Crystals that contain manganese, computed band gap and maximum atomic spin moment

Below are band gap and maximum atomic spin moment of 7 crystals that contain manganese. The values come from BLYP+U calculations run in VASP. All structures were relaxed with PBEsol before these calculations.

| crystal | structure | band gap (eV) | max. spin moment of an atom (μB) |
|---|---|---|---|
| Li2Mn3CoO8 | R3m | 1.069 | 2.972 |
| MnS | Cmc2_1 | 2.839 | 4.420 |
| MnBiS2Cl | C2/m | 1.520 | 4.594 |
| MnO | Cmc2_1 | 1.385 | 4.500 |
| MnSe | Cmc2_1 | 2.744 | 4.472 |
| MnTe | Cmc2_1 | 2.195 | 4.470 |
| VMnCuO4 | Cmcm | 1.416 | 4.524 |

Sorting by band gap gives no recognisable pattern in maximum atomic spin moment. Calculations of this kind leave open whether each crystal can be made. Some of them exist only on paper.